**Table of minimum direct gap, mean nearest-neighbour distance and density: crystals of space group R3m**

The following table gives minimum direct gap, mean nearest-neighbour distance and density for 8 crystals of space group R3m. These are calculated values, obtained with GPAW at the PBEsol level. The mean atomic mass is not a calculated result: it follows directly from the chemical formula.

| crystal | minimum direct gap (eV) | mean nearest-neighbour distance (Å) | mean atomic mass (u) | density (g/cm³) |
|---|---|---|---|---|
| ZrHfSn2O6 | 2.657 | 2.0606 | 60.3 | 7.0 |
| CdSnSe2 | 1.165 | 2.6851 | 97.3 | 5.1 |
| Si2Ge3 | 0.538 | 2.4096 | 54.8 | 4.2 |
| Cs2GeI3Cl3 | 0.236 | 2.7837 | 91.7 | 4.1 |
| NaIO3 | 1.362 | 1.9822 | 39.6 | 3.9 |
| CsGeCl3 | 1.000 | 2.6989 | 62.4 | 3.6 |
| KBrO3 | 3.378 | 1.9259 | 33.4 | 3.3 |
| Si3GeO8 | 4.522 | 1.6263 | 23.7 | 2.1 |

Cs2GeI3Cl3 shows the largest mean nearest-neighbour distance in the table, at 2.7837 Å, whilst Si3GeO8 shows the smallest, at 1.6263 Å. Crystals whose mean nearest-neighbour distance is larger mostly show a higher mean atomic mass as well. Si2Ge3 and ZrHfSn2O6 are an exception: the mean nearest-neighbour distance of Si2Ge3 is larger (2.4096 Å against 2.0606 Å), but its mean atomic mass of 54.8 u is lower than that of ZrHfSn2O6 (60.3 u). Although the mean nearest-neighbour distance of CdSnSe2 (2.6851 Å) is close to that of CsGeCl3 (2.6989 Å), their mean atomic masses differ markedly: 97.3 u against 62.4 u.